Calculated elastic constant C44 and density of crystals of two elements

The table below lists the elastic constant C44 and density of 19 crystals of two elements, which I calculated with SevenNet-l3i5 in SevenNet. The mean atomic mass in the table is not a result of the calculations. It follows directly from the formula.

| crystal | structure | C44 (GPa) | mean atomic mass (u) | density (g/cm³) |
|---|---|---|---|---|
| FeCu3 | P4/mmm | 72 | 62 | 8.56 |
| Co2Cu3 | R-3m | 41 | 62 | 8.90 |
| ZnTe | wurtzite | 16 | 96 | 5.40 |
| SiGe | NiAs type | 37 | 50 | 4.59 |
| Si11Ge3 | R3m | 40 | 38 | 2.96 |
| MnSi | CsCl type | 97 | 42 | 6.16 |
| SnPb3 | R3m | 4 | 185 | 7.22 |
| HfO2 | P4_2/nmc | 8 | 70 | 10.35 |
| GaRu3 | P6_3/mmc | 7 | 93 | 10.98 |
| Al2Co | CdI2 type | 37 | 38 | 4.79 |
| TiB2 | P6/mmm | 184 | 23 | 4.48 |
| Nb5P6 | P6_3/mcm | 73 | 59 | 5.91 |
| Nb3Si | Pm-3n | 72 | 77 | 7.54 |
| NbP | I4_1md | 100 | 62 | 6.38 |
| PbS | rock salt | 16 | 120 | 7.32 |
| PtSn | CsCl type | 1 | 157 | 13.49 |
| TaO2 | Pa-3 | 17 | 71 | 10.75 |
| Ge3As4 | P31c | 9 | 74 | 4.86 |
| Ge3N4 | I-43d | 143 | 39 | 5.60 |

Where the elastic constant C44 is higher, the mean atomic mass is mostly lower. Not every pair fits. For NbP and Al2Co the elastic constant C44 is 100 GPa and 37 GPa, the mean atomic mass 62 u and 38 u, so NbP has the higher mean atomic mass in spite of its higher elastic constant C44. If we sort the table by elastic constant C44, PtSn comes at one end with 1 GPa and TiB2 at the other with 184 GPa.